The net spin moments per atom of 14 crystals that contain manganese were calculated with LDA, using CP2K, and are given in the table. The mean atomic mass column comes from the formula, not from the calculations.

```
crystal            mean atomic mass (u)  net moment per atom (μB)
MnNi (CsCl type)                  56.82                     2.165
RbMnSb (P4/nmm)                   87.39                     1.450
CaMnSn (P4/nmm)                   71.24                     1.262
CaMnS2 (R3m)                      39.78                     1.250
MgMnO2 (P3m1)                     27.81                     1.235
MnCoSn (P6_3/mmc)                 77.53                     1.198
MnGaCo2 (Heusler)                 60.63                     1.028
MnInF4 (P-43m)                    40.96                     0.713
RbMnP (P4/nmm)                    57.13                     0.565
MnCdPI (Cm)                       81.31                     0.000
TiMnO4 (Cmmm)                     27.80                     0.000
MnCdSe2 (R-3m)                    81.32                     0.000
Mn3Ni (I4/mmm)                    55.88                     0.000
MnSe (R-3m)                       66.95                     0.000
```

No clear relation between net spin moment per atom and mean atomic mass shows in this table. For CaMnSn and CaMnS2, net spin moment per atom nearly matches (1.262 μB vs 1.250 μB), but mean atomic mass does not (71.24 u vs 39.78 u).